Mean nearest-neighbour distance and formation energy for a set of crystals that contain silicon

Here are calculated values for 13 crystals that contain silicon, covering mean nearest-neighbour distance and formation energy, obtained with PBE using VASP. The mean atomic mass in the table is not a calculated result but follows directly from the formula. These results do not show whether each crystal can be made in practice, and some of them exist only on paper.

```
crystal         structure  mean nearest-neighbour distance (Å)  formation energy (eV/atom)  mean atomic mass (u)
HfPtSi       half-Heusler                               2.6398                     −1.0150                133.89
LaPtSi             I4_1md                               2.7010                     −1.1564                120.69
TiTa6SiC4           P-6m2                               2.3082                     −0.5157                100.81
MgSiSb2             I-42d                               2.6718                     −0.0416                 73.98
La2SiPbO6            I4/m                               1.9992                     −2.5644                 60.91
Ni6SiGe2              P-6                               2.3696                     −0.3804                 58.39
TiCo4Mo5Si6          Amm2                               2.3371                     −0.4789                 58.24
Sr3EuSi8              R32                               2.6704                     −0.3754                 53.29
Si5Ge3PbC3           P3m1                               2.0887                      0.4817                 50.13
ZrSi3GeSnN8            Pm                               1.8226                     −0.5485                 34.21
TiSiSnO6               P1                               1.7316                     −2.3776                 32.30
SiGeS4O12             P-1                               1.5959                     −1.3754                 23.39
Si6GeC7               R3m                               1.9012                     −0.1703                 23.23
```

Crystals with a larger mean nearest-neighbour distance tend to have a higher mean atomic mass as well, though the trend is not strict. The trend breaks for Sr3EuSi8 relative to TiTa6SiC4, where a larger mean nearest-neighbour distance (2.6704 Å rather than 2.3082 Å) comes with a mean atomic mass that is lower, namely 53.29 u rather than 100.81 u. LaPtSi and MgSiSb2 are close in mean nearest-neighbour distance (2.7010 Å compared with 2.6718 Å) while their mean atomic mass values, 120.69 u and 73.98 u, are well apart.